This section collects density of states near the Fermi level, Fermi velocity and lattice parameter a for 9 crystals of the CsCl type. The values are results of WC calculations carried out with GPAW 26.7.0.

| crystal | DOS within 0.2 eV of the Fermi level (states/eV per atom) | mean Fermi velocity (×10⁵ m/s) | a (Å) |
|---|---|---|---|
| ZnO | 0.3 | 1.47 | 2.646 |
| FeCo | 0.7 | 3.45 | 2.812 |
| CdO | 0.3 | 1.59 | 2.882 |
| HgO | 0.5 | 1.84 | 2.974 |
| FePd | 1.5 | 2.83 | 3.012 |
| LiZn | 0.3 | 10.52 | 3.053 |
| CoSn | 1.0 | 2.37 | 3.110 |
| GeSe | 0.6 | 8.06 | 3.404 |
| LuMg | 1.1 | 3.61 | 3.676 |

- Among these crystals, LuMg has the largest lattice parameter a (3.676 Å), while ZnO has the smallest (2.646 Å).
- There is a general tendency for the lattice parameter a to be larger in crystals whose Fermi velocity is higher.
- Not every pair follows the rule. For FeCo the Fermi velocity is 3.45 ×10⁵ m/s and for HgO it is 1.84 ×10⁵ m/s, yet the lattice parameter a of FeCo (2.812 Å) is smaller than that of HgO (2.974 Å).
- The comparison of LiZn with LuMg also runs against the tendency. Although the Fermi velocity of LiZn is higher (10.52 ×10⁵ m/s against 3.61 ×10⁵ m/s), its lattice parameter a of 3.053 Å is smaller than the 3.676 Å found for LuMg.
- Averaged over the 3 crystals that contain oxygen, the lattice parameter a is 2.834 Å. For the remaining crystals the average is 3.178 Å.